For 13 point defects in crystals that contain gold, the substitution energy and distance to the site's neighbours were calculated with r2SCAN using VASP 6.6.1, and the results are given below.

```
crystal   crystal structure                      defect  substitution energy (eV)  mean distance to neighbours (Å)
ThAl2Au2             P4/nmm  Cd-doped, cell of 30 atoms                       1.7                             2.67
Au                      fcc  Mo-doped, cell of 27 atoms                       1.3                             2.90
LaAu                   Cmcm  Zr-doped, cell of 24 atoms                       1.2                             3.00
Ga2Au          antifluorite  Hg-doped, cell of 24 atoms                       0.8                             2.78
LuInAu2             Heusler  Pb-doped, cell of 32 atoms                       0.7                             3.08
Ag3Au            Cu3Au type  Zn-doped, cell of 32 atoms                       0.2                             2.87
AuSb2                  Pa-3  Bi-doped, cell of 24 atoms                       0.1                             2.90
BaAu5                P6/mmm  Sr-doped, cell of 36 atoms                       0.1                             3.56
Li2GaAu               F-43m  Al-doped, cell of 32 atoms                       0.0                             2.67
Ga2InAu2           P6_3/mmc  Al-doped, cell of 30 atoms                       0.0                             2.70
Au2PbP2                Cmcm  Mg-doped, cell of 30 atoms                      -0.1                             2.53
CuAu3            Cu3Au type  Li-doped, cell of 32 atoms                      -1.4                             2.84
Au5Sn                   R32  Zr-doped, cell of 24 atoms                      -1.8                             2.92
```

When the crystals are ordered by substitution energy, the values of the distance to the site's neighbours show no clear trend.

Defects are modelled as neutral. The atoms added or removed are exchanged with the pure elements in the energies given.